Below are 6 crystals that contain tantalum with their shear modulus and phonon-limited resistivity at 300 K, each calculated with PBEsol using the unnamed plane-wave code.

| crystal | structure | shear modulus (GPa) | resistivity from phonons at 300 K (μΩ cm) |
|---|---|---|---|
| TaW2CN2 | Cm | 253 | 19.45 |
| TaAs2 | I4/mmm | 92 | 13.35 |
| ZrHf2TaN4 | I-4m2 | 164 | 23.01 |
| TaNb2W5 | I4/mmm | 112 | 3.74 |
| Ta3AlRu2 | P4/mmm | 86 | 46.79 |
| TaNbW2 | Cmm2 | 94 | 7.66 |

The shear modulus ranges from 86 GPa for Ta3AlRu2 to 253 GPa for TaW2CN2. Phonon-limited resistivity at 300 K and shear modulus show no clear relation in this table.